## Calculated distance to the site's neighbours and density of states near the Fermi level of point defects in crystals that contain niobium

For 7 point defects in crystals that contain niobium, distance to the site's neighbours and density of states near the Fermi level were calculated with r2SCAN in VASP 6.6.1 and are tabulated below.

```
crystal	crystal structure	defect	mean distance to neighbours (Å)	DOS within 0.4 eV of the Fermi level (states/eV per atom)
Ta3NbC2	P2/m	12.5% B	2.2194	0.299
TiNbC2	R-3m	Mo-doped, cell of 28 atoms	2.2019	0.320
NbN	WC type	25% Zn	2.2546	0.431
TaNbCN	P3m1	11.1% Se	2.4519	0.463
Nb3Ga	Pm-3n	W-doped, cell of 32 atoms	2.9687	1.153
Zr2TaNbN4	Pmm2	Pb-doped, cell of 32 atoms	2.4400	0.335
HfTaNbC3	I4mm	Ti-doped, cell of 30 atoms	2.2360	0.288
```

- With 1.153 states/eV per atom, W-doped Nb3Ga tops the table in density of states near the Fermi level. At the bottom is Ti-doped HfTaNbC3, with 0.288 states/eV per atom.
- Crystals whose density of states near the Fermi level is higher tend to have a larger distance to the site's neighbours as well.
- Compared with Ti-doped HfTaNbC3, Mo-doped TiNbC2 has a higher density of states near the Fermi level (0.320 states/eV per atom, 0.288 states/eV per atom) and still a smaller distance to the site's neighbours (2.2019 Å, 2.2360 Å).
- For the 4 entries that contain carbon, the mean density of states near the Fermi level comes to 0.343 states/eV per atom, compared with 0.640 states/eV per atom for the rest.